Mean nearest-neighbour distance and formation energy of crystals that contain carbon

The mean nearest-neighbour distance and formation energy of 13 crystals that contain carbon were calculated with PET-OMAD-S in UPET 0.3.1, and the results are collected in the following table. The mean atomic mass is not a result of the calculations but follows directly from the chemical formula.

| crystal | structure | mean nearest-neighbour distance (Å) | formation energy (eV/atom) | mean atomic mass (u) |
|---|---|---|---|---|
| ZrSn3C4 | P-43m | 2.18 | 0.582 | 61.92 |
| Ge5Sn2C | Pm | 2.34 | 0.504 | 76.57 |
| Si4Ge2SnC3 | Imm2 | 2.04 | 0.302 | 41.23 |
| TaPC2 | R3m | 1.86 | 0.262 | 58.99 |
| Si3C | R3 | 1.93 | 0.180 | 24.07 |
| Ca7MgC16 | Fmmm | 1.65 | 0.173 | 20.71 |
| Lu2H2C | I-4m2 | 2.11 | -0.117 | 72.79 |
| HfWC2 | Fd-3m | 2.21 | -0.507 | 96.59 |
| Nb2C | CdI2 type | 2.18 | -0.540 | 65.94 |
| Hf3Nb3C4 | P3m1 | 2.19 | -0.602 | 86.22 |
| HfTaVC3 | P-3m1 | 2.17 | -0.717 | 74.40 |
| Ti4C3N | R-3m | 2.12 | -1.220 | 30.19 |
| Ti2CN | Pmmn | 2.11 | -1.499 | 30.44 |

With 0.582 eV/atom, ZrSn3C4 has the highest formation energy of all entries, whereas the formation energy of Ti2CN, -1.499 eV/atom, is the lowest. Formation energy and mean nearest-neighbour distance do not appear to be related in any clear way here. Averaged over the 3 crystals that contain tin, the formation energy is 0.463 eV/atom. For the remaining crystals the mean is -0.459 eV/atom.